### Calculated electron affinity, ionisation energy and band gap of films with (110) faces

For 9 films with (110) faces, the electron affinity, ionisation energy and band gap were calculated with HSE06@PBE using GPAW. The results are collected in the following table. The geometries were taken from an earlier relaxation carried out with PBEsol.

```
crystal       crystal structure                     film  electron affinity (eV)  ionisation energy (eV)  band gap (eV)
GeS2(110)                 I-42d                    7.9 Å                     4.3                   7.376            3.0
ZnS(110)            zinc blende                    3.8 Å                     2.9                   6.910            4.0
GaN(110)            zinc blende                   11.3 Å                     3.8                   6.651            2.8
CsCl(110)             CsCl type                   14.4 Å                     0.8                   6.436            5.7
AlP(110)            zinc blende                    7.7 Å                     4.2                   6.256            2.1
CsBr(110)             CsCl type                   15.0 Å                     1.0                   6.051            5.1
HfNF(110)          half-Heusler                   16.3 Å                     1.4                   5.784            4.3
AlAs(110)                     –  14 Å, As at the surface                     4.3                   5.755            1.5
BaPbTe2(110)                  –  10 Å, Pb at the surface                     4.4                   5.613            1.2
```

In general, the band gap is smaller where the electron affinity is larger, with some exceptions. The tendency does not hold for GeS2(110) and AlP(110): with 4.3 eV the electron affinity of GeS2(110) is larger than the 4.2 eV of AlP(110), while the band gap of GeS2(110), 3.0 eV, is larger than that of AlP(110), 2.1 eV. No crystal in the table exceeds the band gap of CsCl(110), which is 5.7 eV, and none falls below that of BaPbTe2(110), which is 1.2 eV.